### Calculated lattice parameter c and lattice parameter b for crystals of space group Fmmm that contain lead

I ran 7 crystals of space group Fmmm that contain lead through VASP 6.6.1 at the r2SCAN level. The table gives their lattice parameter c and lattice parameter b.

```
crystal         c (Å)  b (Å)
In3Ru2Pb       9.1792   9.17
InRu2Pb3       9.4773   9.28
AgSnPb        10.4462   9.94
MgSnPb        10.4621  10.00
CdSnPb        10.8740  10.35
Pb2TeS        11.3674  10.56
Cs2Pb2Br3Cl3  11.8921  11.61
```

Every crystal has the same rank for lattice parameter c as for lattice parameter b. Cs2Pb2Br3Cl3 has the largest lattice parameter c, at 11.8921 Å. In3Ru2Pb has the smallest, at 9.1792 Å.